### Computed volume per atom and transverse speed of sound of selected crystals that contain niobium

Calculations with PBEsol in VASP supplied the volume per atom and transverse speed of sound shown below for 12 crystals that contain niobium.

| crystal | volume per atom (Å³) | transverse speed of sound (km/s) |
|---|---|---|
| Ti3NbC4 (Pm-3m) | 10.2 | 5.917 |
| ZrNbO4 (P-4m2) | 10.7 | 3.421 |
| TiNbC2 (P-3m1) | 11.1 | 5.091 |
| Nb2Cd2O7 (Fd-3m) | 12.7 | 3.595 |
| Cs2TaNbO6 (Fm-3m) | 13.8 | 3.990 |
| TaNbRu6 (P4/mmm) | 14.3 | 3.394 |
| TiNbRu2 (Heusler) | 14.8 | 2.759 |
| TiNbSi2 (Immm) | 14.8 | 3.567 |
| NbNiSi (half-Heusler) | 14.8 | 3.383 |
| NbW4 (I4/mmm) | 16.0 | 2.852 |
| Nb3V (Pmma) | 16.4 | 2.070 |
| TaNbAs4 (Cm) | 17.7 | 3.352 |

As a rule, though not without exceptions, the crystals whose transverse speed of sound is higher have the smaller volume per atom. Compared with ZrNbO4, Cs2TaNbO6 has the higher transverse speed of sound (3.990 km/s against 3.421 km/s) and yet the larger volume per atom (13.8 Å³ against 10.7 Å³). Another exception concerns TiNbSi2 and TaNbRu6. Of the two, TiNbSi2 has the higher transverse speed of sound, 3.567 km/s as opposed to 3.394 km/s, whereas its volume per atom is larger: 14.8 Å³ for TiNbSi2 and 14.3 Å³ for TaNbRu6. The transverse speed of sound ranges from 2.070 km/s for Nb3V to 5.917 km/s for Ti3NbC4. ZrNbO4 and NbNiSi have almost the same transverse speed of sound (3.421 km/s and 3.383 km/s), but their volumes per atom differ clearly: 10.7 Å³ against 14.8 Å³. Crystals that contain titanium, 4 in number, show a mean transverse speed of sound of 4.333 km/s, compared with 3.257 km/s for the rest.